Mean nearest-neighbour distance and formation energy across crystals that contain selenium

The following table covers 15 crystals that contain selenium and gives their mean nearest-neighbour distance and formation energy as calculated with PBE in GPAW 26.7.0.

```
crystal             mean nearest-neighbour distance (Å)  formation energy (eV/atom)
ScCuSeO (Pmm2)                                    2.153                     -1.5654
Rb3NbSe4 (I-42m)                                  2.796                     -1.0637
MgCd2SeS2 (P3m1)                                  2.552                     -0.8805
Ba3SiSe (P3m1)                                    3.287                     -0.7647
K2Pt4Se3S3 (Cm)                                   2.549                     -0.6632
AlInSe3 (R3c)                                     2.590                     -0.6051
AlGaSe3 (R3c)                                     2.557                     -0.5943
Na2Pt4Se3S3 (Cm)                                  2.505                     -0.5897
Ga2Cu2Se3S (C2)                                   2.369                     -0.5077
Sn2PbTe2Se (P3m1)                                 3.127                     -0.3648
In2Cu2Te2SeS (P1)                                 2.468                     -0.3631
ZnCu4HgSi2Se8 (C2)                                2.398                     -0.3356
GaAgTeSe (Fmmm)                                   2.676                     -0.1940
CuSeS (Pca2_1)                                    2.288                     -0.0808
InAuSe (P4/mmm)                                   2.796                      0.1036
```

These results do not tie the formation energy to the mean nearest-neighbour distance in any consistent way. At 3.287 Å, the mean nearest-neighbour distance of Ba3SiSe is the largest in the set. ScCuSeO has the smallest, 2.153 Å.